# Table of Fermi velocity and density of states near the Fermi level for crystals of space group Cmmm

The following table gives calculated values for 12 crystals of space group Cmmm: the Fermi velocity and density of states near the Fermi level, obtained with LDA in GPAW 26.7.0. Before these calculations, the structures had been relaxed with PBEsol. Unlike the other columns, the mean atomic mass comes from the formula alone and was not calculated.

<table>
<tr><th>crystal</th><th>mean Fermi velocity (×10⁵ m/s)</th><th>DOS within 0.2 eV of the Fermi level (states/eV per atom)</th><th>mean atomic mass (u)</th></tr>
<tr><td>AlAg</td><td>10.2</td><td>0.274</td><td>67</td></tr>
<tr><td>WMo</td><td>7.7</td><td>0.548</td><td>140</td></tr>
<tr><td>WMo3</td><td>7.2</td><td>0.613</td><td>118</td></tr>
<tr><td>AgMo</td><td>5.9</td><td>0.658</td><td>102</td></tr>
<tr><td>TiMo3</td><td>4.5</td><td>0.881</td><td>84</td></tr>
<tr><td>TiMo</td><td>4.6</td><td>1.145</td><td>72</td></tr>
<tr><td>AgPd3</td><td>3.3</td><td>1.150</td><td>107</td></tr>
<tr><td>CoAg</td><td>2.9</td><td>1.268</td><td>83</td></tr>
<tr><td>TiW</td><td>4.2</td><td>1.364</td><td>116</td></tr>
<tr><td>AuPd3</td><td>2.8</td><td>1.487</td><td>129</td></tr>
<tr><td>TiTa3</td><td>3.5</td><td>1.613</td><td>148</td></tr>
<tr><td>TiNb</td><td>3.8</td><td>1.645</td><td>70</td></tr>
</table>

- No crystal in the table has a density of states near the Fermi level above that of TiNb, which is 1.645 states/eV per atom, and none has one below that of AlAg, which is 0.274 states/eV per atom.
- As a tendency, a higher density of states near the Fermi level goes with a lower Fermi velocity. A few crystals may depart from it.
- Compare TiNb with CoAg: the density of states near the Fermi level is higher for TiNb (1.645 states/eV per atom) than for CoAg (1.268 states/eV per atom), while the Fermi velocity of TiNb (3.8 ×10⁵ m/s) is higher than that of CoAg (2.9 ×10⁵ m/s). This is an exception to the tendency.
- Another case is TiW against AgPd3. With 1.364 states/eV per atom, TiW has a higher density of states near the Fermi level than AgPd3, which has 1.150 states/eV per atom. Even so, the Fermi velocity of TiW, 4.2 ×10⁵ m/s, is higher than that of AgPd3, 3.3 ×10⁵ m/s.
- A mean density of states near the Fermi level of 0.769 states/eV per atom is found for the 5 crystals that contain molybdenum, against 1.257 states/eV per atom for the remaining ones.